How crystals of space group R-3m compare: mean nearest-neighbour distance and density

Below are calculated mean nearest-neighbour distance and density for 13 crystals of space group R-3m. The calculations used SevenNet-l3i5 and ran in SevenNet. The mean atomic mass is simply worked out from the chemical formula, not from the calculations.

```
crystal,mean nearest-neighbour distance (Å),density (g/cm³),mean atomic mass (u)
RbNdTe2,3.33,5.0,121.2
SnPbTe2,3.23,7.1,145.3
Y4MgScOs2,3.06,7.4,100.7
Ba2NCl,2.96,4.7,81.0
NiAu,2.70,14.2,127.8
CoIr,2.59,16.4,125.6
CoCu,2.50,8.9,61.2
Al4Ni3Cu,2.49,5.9,43.4
LiFe6Ge4,2.46,7.4,57.5
HfNbC2,2.28,10.3,73.9
GaInN2,2.22,7.7,53.1
Hf2V3N5,2.13,9.8,58.0
Cu3AuO2,1.88,8.3,69.9
```

There is a clear trend. A higher mean atomic mass tends to come with a larger mean nearest-neighbour distance. A few crystals may break it. The tendency does not hold for Cu3AuO2 and Al4Ni3Cu. With 69.9 u against 43.4 u, Cu3AuO2 has the higher mean atomic mass, but with 1.88 Å against 2.49 Å, its mean nearest-neighbour distance is smaller. RbNdTe2 has the largest mean nearest-neighbour distance in the table, at 3.33 Å. Cu3AuO2 has the smallest, at 1.88 Å.